We used VASP with r2SCAN to calculate the formation energy and mean nearest-neighbour distance of 10 crystals of space group P-62m. The table shows what came out.

```
crystal    formation energy (eV/atom)  mean nearest-neighbour distance (Å)
Ta2NbN3                         -1.38                               2.0918
Cs5NaSe3                        -1.16                               3.2645
ZrAlNi                          -0.69                               2.5709
HfAlNi                          -0.68                               2.5479
Pd2Ge                           -0.53                               2.5342
Pt2Ge                           -0.36                               2.4838
Y3H5C                           -0.34                               2.2344
Ni2Ge                           -0.28                               2.3693
ZrTi5                            0.03                               2.9128
V10Si3Pb3                        0.06                               2.4588
```

Looking at the formation energy, the two ends are V10Si3Pb3 (0.06 eV/atom) and Ta2NbN3 (-1.38 eV/atom). We looked for a link between the mean nearest-neighbour distance and the formation energy, but in this table there is no clear one.